The mean nearest-neighbour distances below were calculated for 9 crystals of space group P6_3mc with r2SCAN+SOC, using the unnamed plane-wave code. Mean atomic masses are fixed by the formulas and need no calculation.

```
crystal	mean atomic mass (u)	mean nearest-neighbour distance (Å)
LaAuGe	136	2.80
HgZnTe2	130	2.70
ZnHgSe2	106	2.51
ZnHgS2	83	2.38
ZrTaAlC	78	2.38
TiTaAlC	67	2.31
TaAlMoC	79	2.29
WMo3N4	66	2.14
GeC	42	1.98
```

The largest mean nearest-neighbour distance belongs to LaAuGe (2.80 Å), the smallest to GeC (1.98 Å). A larger mean nearest-neighbour distance tends to go with a higher mean atomic mass. ZrTaAlC and TaAlMoC break the pattern. The mean nearest-neighbour distance of ZrTaAlC is larger (2.38 Å against 2.29 Å), but its mean atomic mass is lower (78 u against 79 u).